**Calculated elastic constant C33, maximum zone-centre phonon frequency without LO shift, bulk modulus and formation energy of crystals of space group P-6**

We report calculated elastic constant C33, maximum zone-centre phonon frequency without LO shift, bulk modulus and formation energy for 11 crystals of space group P-6. Calculations used PET-OMat-S in UPET.

```json
[
  {"crystal": "Ca2AlCd2As", "C33 (GPa)": 67.82, "max. phonon at Γ, no LO shift (cm⁻¹)": 261, "bulk modulus (GPa)": 44.8, "formation energy (eV/atom)": -0.4990},
  {"crystal": "Mg3Hg3As2P", "C33 (GPa)": 69.18, "max. phonon at Γ, no LO shift (cm⁻¹)": 261, "bulk modulus (GPa)": 50.8, "formation energy (eV/atom)": -0.1359},
  {"crystal": "Ca3Ag3Sb2P", "C33 (GPa)": 93.18, "max. phonon at Γ, no LO shift (cm⁻¹)": 218, "bulk modulus (GPa)": 53.5, "formation energy (eV/atom)": -0.7027},
  {"crystal": "Ca3Ag3AsP2", "C33 (GPa)": 112.59, "max. phonon at Γ, no LO shift (cm⁻¹)": 241, "bulk modulus (GPa)": 63.6, "formation energy (eV/atom)": -0.7649},
  {"crystal": "Ti6AlBSb", "C33 (GPa)": 187.52, "max. phonon at Γ, no LO shift (cm⁻¹)": 548, "bulk modulus (GPa)": 120.9, "formation energy (eV/atom)": -0.4391},
  {"crystal": "Mg5Co9As7", "C33 (GPa)": 166.40, "max. phonon at Γ, no LO shift (cm⁻¹)": 315, "bulk modulus (GPa)": 125.2, "formation energy (eV/atom)": -0.3045},
  {"crystal": "Mg5Co9P7", "C33 (GPa)": 206.47, "max. phonon at Γ, no LO shift (cm⁻¹)": 429, "bulk modulus (GPa)": 150.2, "formation energy (eV/atom)": -0.5814},
  {"crystal": "Cr6SiSnB", "C33 (GPa)": 224.74, "max. phonon at Γ, no LO shift (cm⁻¹)": 655, "bulk modulus (GPa)": 159.7, "formation energy (eV/atom)": -0.0150},
  {"crystal": "Ti3Co3SiGe2", "C33 (GPa)": 245.83, "max. phonon at Γ, no LO shift (cm⁻¹)": 405, "bulk modulus (GPa)": 167.9, "formation energy (eV/atom)": -0.6570},
  {"crystal": "Ni3Pd3Si2Ge", "C33 (GPa)": 198.11, "max. phonon at Γ, no LO shift (cm⁻¹)": 376, "bulk modulus (GPa)": 172.5, "formation energy (eV/atom)": -0.5664},
  {"crystal": "Ni6SiGe2", "C33 (GPa)": 174.26, "max. phonon at Γ, no LO shift (cm⁻¹)": 378, "bulk modulus (GPa)": 174.8, "formation energy (eV/atom)": -0.3760}
]
```

Cr6SiSnB has the highest maximum zone-centre phonon frequency without LO shift in the table (655 cm⁻¹), and Ca3Ag3Sb2P has the lowest maximum zone-centre phonon frequency without LO shift (218 cm⁻¹). Crystals with a higher elastic constant C33 tend to have a higher maximum zone-centre phonon frequency without LO shift. For Ca3Ag3Sb2P and Ca2AlCd2As the trend does not hold: Ca3Ag3Sb2P has the higher elastic constant C33 (93.18 GPa, 67.82 GPa for Ca2AlCd2As), and its maximum zone-centre phonon frequency without LO shift of 218 cm⁻¹ is lower than the 261 cm⁻¹ of Ca2AlCd2As. Crystals that contain calcium (3 in total) show a mean maximum zone-centre phonon frequency without LO shift of 240 cm⁻¹, compared with 421 cm⁻¹ for the others.